# Mean nearest-neighbour distance, elastic constant C11 and elastic constant C13 for a set of crystals of space group I4/mmm

Below are the mean nearest-neighbour distance, elastic constant C11 and elastic constant C13 of 8 crystals of space group I4/mmm. The values are results of LDA calculations carried out with VASP 6.6.1.

<table>
<tr><th>crystal</th><th>mean nearest-neighbour distance (Å)</th><th>C11 (GPa)</th><th>C13 (GPa)</th></tr>
<tr><td>WSi2</td><td>2.58</td><td>464.2</td><td>108.80</td></tr>
<tr><td>NbMo2</td><td>2.72</td><td>459.0</td><td>165.99</td></tr>
<tr><td>Sc2SeO2</td><td>2.25</td><td>254.8</td><td>47.76</td></tr>
<tr><td>Al3W2</td><td>2.62</td><td>203.1</td><td>126.35</td></tr>
<tr><td>Bi2SeO2</td><td>2.49</td><td>174.0</td><td>52.57</td></tr>
<tr><td>Mg5SeS4</td><td>2.55</td><td>153.9</td><td>41.48</td></tr>
<tr><td>KLi2BN2</td><td>1.83</td><td>112.4</td><td>41.15</td></tr>
<tr><td>KNa2BN2</td><td>1.95</td><td>92.1</td><td>40.52</td></tr>
</table>

NbMo2 has the highest elastic constant C13 (165.99 GPa) and KNa2BN2 the lowest (40.52 GPa). For most crystals in the table, a higher elastic constant C13 corresponds to a larger mean nearest-neighbour distance.

This does not hold for Sc2SeO2 and Mg5SeS4: Sc2SeO2 has the higher elastic constant C13 of the two, 47.76 GPa compared with 41.48 GPa, while its mean nearest-neighbour distance of 2.25 Å is smaller than the 2.55 Å of Mg5SeS4. The 3 crystals that contain selenium have a mean elastic constant C13 of 47.27 GPa. For the others, the mean is 96.56 GPa.